### Crystals that contain mercury, calculated effective hole mass and minimum direct gap

The table lists the effective hole mass and minimum direct gap of 11 crystals that contain mercury, calculated with mBJ in VASP 6.6.1. The crystal structures had been relaxed beforehand with PBEsol. The mean atomic mass is derived from the formula of each crystal and is not a calculated quantity.

```
crystal,structure,hole mass (mₑ),minimum direct gap (eV),mean atomic mass (u)
ZnHgTeSe,P3m1,0.22,0.566,118.1
ZnHgSe2,P3m1,0.32,1.013,106.0
Cd3Hg3SeS5,Cm,0.39,1.194,98.2
Cd2HgSe3,I-4m2,0.30,1.223,110.4
Zn2HgSe2S,I-4m2,0.39,1.650,86.9
Zn3Hg2SeS4,Imm2,0.52,1.717,80.5
HgPbS2,P3m1,0.80,1.762,118.0
MgCdHgS3,P3m1,0.59,1.864,72.2
Mg2HgO3,P-3m1,1.24,2.283,49.5
Mg3HgSe4,P-43m,0.57,2.377,73.7
ZrHgCO,P3m1,1.54,2.769,80.0
```

As a rule, though with exceptions, the crystals with a larger effective hole mass also have a larger minimum direct gap. The tendency does not hold for HgPbS2 and Mg3HgSe4. Although HgPbS2 has the larger effective hole mass, 0.80 mₑ compared with 0.57 mₑ, its minimum direct gap of 1.762 eV is smaller than the 2.377 eV of Mg3HgSe4. The minimum direct gap ranges from 0.566 eV for ZnHgTeSe to 2.769 eV for ZrHgCO. Averaged over the 7 crystals that contain selenium, the minimum direct gap is 1.391 eV, against 2.170 eV for the rest.